A table of crystals that contain yttrium with their effective hole mass and minimum direct gap

Below are the effective hole mass and minimum direct gap of 12 crystals that contain yttrium. We calculated them with PBEsol, using SIESTA. The calculations used structures already relaxed with a different method, r2SCAN. One column is different: the mean atomic mass is taken from the formula, not from the calculations. A calculation cannot show that a crystal can be made. Some of those listed exist only on paper.

| crystal | mean atomic mass (u) | hole mass (mₑ) | minimum direct gap (eV) |
|---|---|---|---|
| Y2HfO5 (Cmcm) | 54.5 | 1.619 | 4.4 |
| La2YAlO6 (C2/m) | 49.0 | 1.354 | 4.1 |
| LaYAl2O6 (R3) | 37.8 | 1.855 | 4.1 |
| Lu2YSc3O9 (P3m1) | 47.8 | 0.914 | 3.8 |
| YNbSiGeO8 (I-4m2) | 34.2 | 2.796 | 2.9 |
| LuYAl2O6 (P2_1/c) | 41.4 | 1.198 | 2.8 |
| YTaO4 (P-4m2) | 55.6 | 1.334 | 2.7 |
| YNbSi2O8 (I-4m2) | 30.5 | 2.404 | 2.7 |
| YSc4InN6 (C2/m) | 39.0 | 0.452 | 1.4 |
| YInN2 (I4_1/amd) | 57.9 | 0.624 | 1.3 |
| Y2ScInN4 (Cm) | 49.2 | 0.525 | 1.3 |
| YSc4InN6 (Cm) | 39.0 | 0.395 | 0.5 |

On the whole, a crystal with a larger effective hole mass also has a larger minimum direct gap. This is a tendency, not a law. YNbSi2O8 is an exception. Its effective hole mass is larger than that of Lu2YSc3O9 (2.404 mₑ against 0.914 mₑ). Yet its minimum direct gap is smaller: 2.7 eV against 3.8 eV.